We computed density, formation energy and mean nearest-neighbour distance with r2SCAN in GPAW 26.7.0 for 13 crystals of four elements, and the table gives the results. The mean atomic mass column is not a result of the calculations but follows from the formula.

| crystal | structure | density (g/cm³) | mean atomic mass (u) | formation energy (eV/atom) | mean nearest-neighbour distance (Å) |
|---|---|---|---|---|---|
| BaHgAsF | P4/nmm | 7.552 | 108 | −1.91 | 2.7508 |
| BeCdPb2As4 | I-42m | 6.578 | 104 | −0.10 | 2.4325 |
| NiPtIr2Si4 | Pm | 11.116 | 94 | −0.67 | 2.3768 |
| BaSrSn2Se6 | Imm2 | 5.343 | 94 | −1.07 | 2.7991 |
| Ti2CoRuSb2 | R3m | 7.705 | 83 | −0.59 | 2.5519 |
| AlSb2As2N | I-4m2 | 5.075 | 72 | 0.29 | 2.3679 |
| Zn2CdHgS4 | P3m1 | 5.281 | 72 | −0.73 | 2.4037 |
| Al3CoNiPt | Amm2 | 8.534 | 66 | −0.74 | 2.5077 |
| BaCa2AsP | P4mm | 2.940 | 65 | −1.23 | 2.8706 |
| Zr4SeC2S | P-6m2 | 6.503 | 62 | −1.52 | 2.4342 |
| SiGe5SnC5 | Pm | 5.608 | 48 | 0.69 | 1.9387 |
| InBPN | P3m1 | 5.109 | 43 | −0.24 | 1.8193 |
| Al6As3PN2 | P31m | 3.510 | 37 | −0.68 | 2.1259 |

The mean nearest-neighbour distance runs from 1.8193 Å for InBPN up to 2.8706 Å for BaCa2AsP. The mean nearest-neighbour distance and the formation energy tend to move in opposite directions: where the mean nearest-neighbour distance is larger, the formation energy is mostly lower. Look at BeCdPb2As4 and Al6As3PN2 to see that the rule is not strict: BeCdPb2As4 has a larger mean nearest-neighbour distance (2.4325 Å against 2.1259 Å), but a higher formation energy (−0.10 eV/atom against −0.68 eV/atom).